# A table of mean nearest-neighbour distance and band gap for crystals that contain oxygen

We used VASP with PBEsol to calculate the mean nearest-neighbour distance and band gap of 6 crystals that contain oxygen, and the table summarizes what came out. Unlike the other columns, the mean atomic mass comes straight from the chemical formula and was not calculated.

```
crystal,structure,mean nearest-neighbour distance (Å),mean atomic mass (u),band gap (eV)
KZr2AlO6,Pmmm,2.02,34.5,2.143
BaSr2Ge3O9,P4/mmm,2.07,45.0,0.000
Sc3Hf2N3O4,Immm,2.03,49.8,0.274
VBi2SbO8,I-4,1.92,59.9,2.184
ZnSn3O4,P-1,2.09,60.7,0.832
Ho2TeO2,P-3m1,2.44,97.9,0.000
```

The mean nearest-neighbour distance is largest for Ho2TeO2 (2.44 Å) and smallest for VBi2SbO8 (1.92 Å). As a rule, though not in every case, the crystals with a larger band gap are those with a smaller mean nearest-neighbour distance. A counterexample is ZnSn3O4, whose band gap (0.832 eV) is larger than that of BaSr2Ge3O9 (0.000 eV) but whose mean nearest-neighbour distance (2.09 Å) is larger than the value for BaSr2Ge3O9 (2.07 Å).

Calculated band gaps at the PBEsol level tend to be smaller than measured ones.